## Calculated distance to the site's neighbours, change in volume per atom, maximum atomic spin moment and maximum gap near the Fermi level of point defects in crystals that contain indium

The table below lists the distance to the site's neighbours, change in volume per atom, maximum atomic spin moment and maximum gap near the Fermi level of 6 point defects in crystals that contain indium, calculated with r2SCAN+rVV10 in the unnamed code.

```
crystal     crystal structure                      defect  mean distance to neighbours (Å)  change in volume (%)  max. spin moment of an atom (μB)  max. gap near the Fermi level (eV)
InN                  wurtzite  Mn-doped, cell of 36 atoms                             1.99                -1.321                               3.4                                0.31
InSe                      R3m  Ir-doped, cell of 28 atoms                             2.47                -1.133                               0.9                                0.59
GaInO3               P6_3/mmc                    16.7% Pb                             2.33                 2.061                               0.2                                1.09
InGaZnO4                  R3m  Li-doped, cell of 49 atoms                             2.04                -0.409                               0.2                                1.89
ScAlGaInO6                 R3  Zn-doped, cell of 40 atoms                             2.06                 1.306                               0.1                                3.46
NbInO4                   P2/c  Zn-doped, cell of 24 atoms                             2.11                -1.539                               0.1                                3.73
```

No clear connection between the distance to the site's neighbours and the change in volume per atom can be seen among these crystals. Averaged over the 3 crystals that contain gallium, the change in volume per atom is 0.986 %, compared with -1.331 % for the rest. Of all entries, Zn-doped NbInO4 has the smallest change in volume per atom at -1.539 %, and GaInO3 with 16.7% Pb the largest at 2.061 %.